Results for films that contain germanium: band gap, ionisation energy and electron affinity

Here you'll find 8 films that contain germanium. For each, the band gap, ionisation energy and electron affinity were calculated with LDA in CP2K. The structures used here come from an earlier relaxation with PBEsol.

| crystal | crystal structure | film | band gap (eV) | ionisation energy (eV) | electron affinity (eV) |
|---|---|---|---|---|---|
| SiGe3(11-20) | P3m1 | 9.9 Å, H-capped | 1.173 | 4.3 | 3.10 |
| SiGe(11-20) | R-3m | 7.9 Å, H-capped | 1.221 | 4.4 | 3.18 |
| Si2Ge3Sn(11-20) | P3m1 | 8.1 Å, H-capped | 1.185 | 4.4 | 3.23 |
| SiGe6C(11-20) | P3m1 | 3.8 Å | 0.471 | 4.6 | 4.15 |
| Si2GeC(100) | Pmn2_1 | 8.5 Å | 0.326 | 4.9 | 4.53 |
| GeSe2(010) | Fdd2 | 21.6 Å | 1.302 | 5.8 | 4.52 |
| ZrGe2O6(10-11) | – | 12 Å, O at the surface | 2.974 | 7.4 | 4.40 |
| TiGeO4(010) | Cmmm | 9.6 Å | 0.585 | 7.7 | 7.16 |

At 2.974 eV, the band gap of ZrGe2O6(10-11) is the largest band gap here. The smallest band gap is that of Si2GeC(100), at 0.326 eV. Knowing the band gap of a crystal here doesn't tell you much about its electron affinity. For the 5 crystals that contain silicon, the mean band gap comes to 0.875 eV. The remaining crystals average 1.620 eV.